Values of band gap and effective hole mass for crystals that contain scandium

Here 7 crystals that contain scandium are listed with band gap and effective hole mass. These values were calculated in GPAW 26.7.0 with PBE.

```
crystal     structure  band gap (eV)  hole mass (mₑ)
Sc2AlInN4        Cmmm          0.961             0.3
YScAl2N4         P4mm          0.303             0.4
Y2ScAlN4       I4/mmm          0.484             0.4
Sc4Al3N7         C2/m          0.662             0.4
Sc3In2N5         Immm          1.156             0.5
ScInO3           P2/m          1.429             0.6
Sc3AlIn2N6       P3m1          1.533             0.9
```

Where the effective hole mass is larger, the band gap is usually larger too. One exception is YScAl2N4. Its effective hole mass of 0.4 mₑ exceeds the 0.3 mₑ of Sc2AlInN4. Its band gap, 0.303 eV, is nevertheless smaller than the 0.961 eV of Sc2AlInN4. The mean band gap is 1.270 eV for crystals that contain indium. There are 4 of them. The remaining crystals average 0.483 eV. At 1.533 eV, Sc3AlIn2N6 has the largest band gap in the table. At the other end stands YScAl2N4, with 0.303 eV.